VASP calculations at the r2SCAN level gave the Poisson's ratio, Debye temperature and formation energy of 6 crystals that contain indium shown in the table.

| crystal | Poisson's ratio | elastic Debye temperature (K) | formation energy (eV/atom) |
|---|---|---|---|
| Mg2InAgSe4 (I-42m) | 0.36 | 207.79 | -1.00 |
| AlIn3P4 (P-43m) | 0.28 | 343.12 | -0.46 |
| Y2AlInN4 (P-4m2) | 0.34 | 400.45 | -1.17 |
| AlIn2AsP2 (P3m1) | 0.28 | 330.61 | -0.46 |
| AlInAsP (P3m1) | 0.28 | 341.92 | -0.49 |
| GaInCu2O4 (P-3m1) | 0.36 | 391.85 | -1.39 |

The mean formation energy is -0.47 eV/atom for the 3 crystals that contain phosphorus and -1.19 eV/atom for all other crystals in the table. A higher formation energy usually goes together with a lower Poisson's ratio in this table. This does not hold for Mg2InAgSe4 and Y2AlInN4: Mg2InAgSe4 has the higher formation energy of the two, -1.00 eV/atom compared with -1.17 eV/atom, while its Poisson's ratio of 0.36 is higher than the 0.34 of Y2AlInN4. Calculations of this kind do not show whether all of these crystals can be made. Some of them exist only on paper.